For this table we took 8 crystals that contain hafnium and ran WC calculations in SIESTA 5.4.2 to get their effective electron mass, minimum direct gap and effective hole mass. The geometries came from an earlier relaxation with PBE. The mean atomic mass in the table was not a calculated result. It followed directly from the formula.

\begin{tabular}{lrrrrr}
\hline
crystal & structure & electron mass (mₑ) & minimum direct gap (eV) & mean atomic mass (u) & hole mass (mₑ) \\
\hline
Hf3TiS8 & P-4m2 & 0.159 & 0.3 & 69.98 & 0.3 \\
ZrHfGe2O8 & C2/m & 0.318 & 1.1 & 45.25 & 1.7 \\
ZrHfSn2O8 & C2/m & 0.320 & 1.8 & 52.93 & 1.8 \\
Ba4Hf5PbO15 & P4/mmm & 1.021 & 3.4 & 75.56 & 1.8 \\
Ba2SrHf3O9 & P-3m1 & 0.461 & 3.7 & 69.45 & 1.2 \\
HfO2 & P2\_1/c & 1.429 & 3.9 & 70.16 & 2.2 \\
Zr2HfSiO8 & I-4 & 2.715 & 4.0 & 43.08 & 2.2 \\
Hf2SiGeO8 & I-4 & 1.211 & 4.4 & 48.81 & 1.5 \\
\hline
\end{tabular}

When we lined up minimum direct gap against effective electron mass, the crystals with a larger minimum direct gap mostly had a larger effective electron mass too, though not in every case. Ba2SrHf3O9 and Ba4Hf5PbO15 were among the cases that broke the trend. With 3.7 eV, Ba2SrHf3O9 had a minimum direct gap that was larger than the 3.4 eV of Ba4Hf5PbO15, and still its effective electron mass of 0.461 mₑ was smaller than the 1.021 mₑ of Ba4Hf5PbO15. Looking down the effective electron mass column, Zr2HfSiO8 came out on top with 2.715 mₑ, while Hf3TiS8 was at the other end with 0.159 mₑ.